### Table of formation energy, mean nearest-neighbour distance, density and band gap for crystals that contain oxygen

For each of 13 crystals that contain oxygen, the following table gives the formation energy, mean nearest-neighbour distance, density and band gap as calculated with optB88-vdW in SIESTA 5.4.2.

| crystal | formation energy (eV/atom) | mean nearest-neighbour distance (Å) | density (g/cm³) | band gap (eV) |
|---|---|---|---|---|
| La3ScO6 (R3) | −3.756 | 2.224 | 5.837 | 4.0 |
| Ba2HfPbO6 (I4/m) | −2.874 | 2.246 | 8.040 | 1.5 |
| VAlO4 (P6_3mc) | −2.797 | 1.722 | 1.808 | 3.3 |
| LaScIn2O6 (R3) | −2.788 | 2.150 | 6.130 | 2.4 |
| Sr2LaRuO6 (R-3) | −2.761 | 2.131 | 5.647 | 0.3 |
| ScAuO2 (P6_3/mmc) | −2.534 | 2.092 | 8.114 | 1.7 |
| ZrNbSn2O6 (Pmm2) | −2.483 | 2.083 | 5.964 | 0.0 |
| In2Si2O7 (C2/m) | −2.348 | 1.742 | 4.838 | 2.5 |
| VMoO5 (I4mm) | −2.233 | 1.817 | 3.236 | 0.0 |
| ReWMoO9 (P3m1) | −2.149 | 1.889 | 6.093 | 0.0 |
| WMoO5 (I4mm) | −2.071 | 1.880 | 4.758 | 0.0 |
| Zn3CdO4 (Pm-3m) | −1.601 | 2.223 | 7.043 | 0.0 |
| ZnSnO2 (Imma) | −1.353 | 2.086 | 5.213 | 1.5 |

Despite nearly equal formation energy (−2.788 eV/atom for LaScIn2O6, −2.761 eV/atom for Sr2LaRuO6), these two crystals differ clearly in band gap (2.4 eV and 0.3 eV). There is a general tendency for the band gap to be smaller where the formation energy is higher.

One deviation concerns ZnSnO2 and ZrNbSn2O6, where the formation energy is higher for ZnSnO2 (−1.353 eV/atom, compared with −2.483 eV/atom for ZrNbSn2O6) but the band gap of ZnSnO2 (1.5 eV) is larger than that of ZrNbSn2O6 (0.0 eV). On average, crystals that contain scandium (3 of them) show a band gap of 2.7 eV, and the others one of 0.9 eV.